## Crystals of space group Pm-3m that contain oxygen: band gap, density and lattice parameter a

All 13 crystals of space group Pm-3m that contain oxygen in the table were run through VASP with r2SCAN to obtain their band gap, density and lattice parameter a.

```
crystal  band gap (eV)  density (g/cm³)   a (Å)
Ba3ZnO           0.000            5.045  5.4556
Ba3GaO           0.000            5.172  5.4265
K3IO             1.581            2.901  5.3009
Mg4Se3O          2.111            4.029  5.2452
SrPb3O4          0.000            9.115  5.2031
Sr3PbO4          1.867            6.391  5.1770
Li8TeO3          2.267            2.766  5.1770
CdHg3O4          0.000           11.390  4.8410
Ca3GeO           0.241            3.306  4.7162
Cd3SiO           0.000            6.686  4.5583
Na3ClO           2.724            2.258  4.4575
Mg3CdO4          1.829            4.889  4.3914
Mg3CuO4          0.000            4.517  4.1924
```

Crystals with a larger band gap tend to have a lower density, though not in every case. Compared with Mg3CuO4, Sr3PbO4 has a larger band gap, 1.867 eV against 0.000 eV, and nevertheless a higher density, 6.391 g/cm³ against 4.517 g/cm³. A further pair goes against the trend as well. Compared with K3IO, Mg4Se3O has the larger band gap, 2.111 eV against 1.581 eV, but its density, at 4.029 g/cm³, is higher than the 2.901 g/cm³ of K3IO.